**Crystals that contain cadmium: formation energies**

We run Quantum ESPRESSO 7.5 with PBEsol on 9 crystals that contain cadmium and report their calculated formation energies in the table. The mean atomic mass does not come from the calculations but follows from the formula.

| crystal | structure | formation energy (eV/atom) | mean atomic mass (u) |
|---|---|---|---|
| Zn3CdHgTe5 | Cm | -0.32 | 114.71 |
| Zn3Cd2Te5 | R3m | -0.36 | 105.90 |
| CdCu2SiSe4 | Pmn2_1 | -0.36 | 72.93 |
| CdO | wurtzite | -1.01 | 64.20 |
| CdNi3C | Pm-3m | -0.02 | 60.10 |
| MgZn3Cd2S6 | P31m | -0.83 | 53.14 |
| ZnCdO2 | Pmmn | -1.17 | 52.45 |
| MgZn2Cd3O6 | Cm | -1.38 | 49.02 |
| ZrTiCd2O6 | P4/mmm | -2.14 | 45.99 |

Crystals with a higher formation energy mostly have a higher mean atomic mass as well. One exception involves CdNi3C and Zn3Cd2Te5. The formation energy of CdNi3C is higher (-0.02 eV/atom against -0.36 eV/atom), but its mean atomic mass is lower (60.10 u against 105.90 u). The 4 crystals that contain oxygen have a mean formation energy of -1.43 eV/atom, the others one of -0.38 eV/atom. Of all entries, CdNi3C has the highest formation energy, at -0.02 eV/atom, and ZrTiCd2O6 has the lowest, at -2.14 eV/atom.